**Calculated maximum shift of a host atom and defect formation energy of point defects in crystals that contain antimony**

The table lists the maximum shift of a host atom and defect formation energy of 14 point defects in crystals that contain antimony, calculated with rev-vdW-DF2 in VASP.

| crystal | crystal structure | defect | max. shift of a host atom (Å) | defect formation energy (eV) |
|---|---|---|---|---|
| Ge2SbAsTe5 | P3m1 | Sb interstitial, cell of 37 atoms | 2.72 | 1.62 |
| BiSbTe2Se | P2/m | Sb interstitial, cell of 31 atoms | 2.63 | 2.02 |
| BSbN2 | P3m1 | N interstitial, cell of 33 atoms | 1.38 | 4.17 |
| Sb2Te2Se | P-1 | Sb interstitial, cell of 31 atoms | 1.06 | 1.69 |
| Ge2Sb2Te5 | P-3m1 | Cu interstitial, cell of 37 atoms | 0.60 | 0.93 |
| GeBiSb3Te7 | P3m1 | Sb interstitial, cell of 37 atoms | 0.45 | 2.24 |
| SnBiSbSe4 | R3m | Sn-on-Se antisite (next to 3 Bi and 3 Sb), cell of 28 atoms | 0.30 | 1.73 |
| GaGe2SbTe5 | P3m1 | Ge-on-Te antisite (next to 3 Sb), cell of 36 atoms | 0.30 | 0.76 |
| SbS | P-3m1 | Sb-on-S antisite (site 3 of 3), cell of 36 atoms | 0.20 | 0.98 |
| GaBSbN | R3m | B vacancy, cell of 27 atoms | 0.19 | -0.34 |
| GeSb2S4 | R3m | S vacancy (site 4 of 4), cell of 27 atoms | 0.14 | 1.67 |
| Bi2Sb2Te5Se | Pm | Te-on-Sb antisite (next to 1 Se and 5 Te), cell of 30 atoms | 0.11 | 0.93 |
| ScGe2SbTe5 | P3m1 | Ge-on-Sb antisite, cell of 36 atoms | 0.10 | 0.02 |
| Sb4Te5Se | C2/m | Se-on-Te antisite (site 1 of 3), cell of 30 atoms | 0.06 | -0.12 |

The N interstitial in BSbN2 shows the highest defect formation energy in the table (4.17 eV), while the B vacancy in GaBSbN shows the lowest defect formation energy (-0.34 eV). On the whole, the maximum shift of a host atom increases with the defect formation energy, though the trend admits exceptions. Take the Sb interstitial in GeBiSb3Te7 and the Sb interstitial in Ge2SbAsTe5. The defect formation energy of the Sb interstitial in GeBiSb3Te7 is higher, 2.24 eV against 1.62 eV, but its maximum shift of a host atom, 0.45 Å, is smaller than that of the Sb interstitial in Ge2SbAsTe5, 2.72 Å.

The defects considered carry no charge, and the reference for their energies is exchange of atoms with the pure elements.